# Birefringence, shear modulus and refractive index of crystals of space group P-62m

The birefringence, shear modulus and refractive index of 9 crystals of space group P-62m were calculated with PBEsol in the unnamed plane-wave code, and the results are collected in the following table.

| crystal | birefringence, extraordinary less ordinary index | shear modulus (GPa) | long-wavelength refractive index |
|---|---|---|---|
| BaSr5O6 | 0.05 | 44 | 2.031 |
| Mg6SeS5 | 0.01 | 44 | 2.399 |
| Ca6SeS5 | 0.02 | 38 | 2.289 |
| Mg6Se5S | 0.00 | 37 | 2.560 |
| BaF2 | −0.01 | 26 | 1.627 |
| ThNa2F6 | 0.05 | 23 | 1.549 |
| ThK2F6 | 0.04 | 20 | 1.540 |
| ThRb2F6 | 0.03 | 19 | 1.554 |
| ThCs2F6 | 0.03 | 17 | 1.603 |

For ThNa2F6 23 GPa, ThK2F6 20 GPa, ThRb2F6 19 GPa, ThCs2F6 17 GPa, where only one element changes down a group, each step brings a drop in the shear modulus. A higher shear modulus is, for most entries, accompanied by a higher refractive index.

This does not apply to every pair. BaSr5O6 has a higher shear modulus than Mg6Se5S (44 GPa and 37 GPa) and nevertheless a lower refractive index (2.031 and 2.560). The mean shear modulus is 21 GPa for the 5 crystals that contain fluorine and 41 GPa for all other crystals in the table.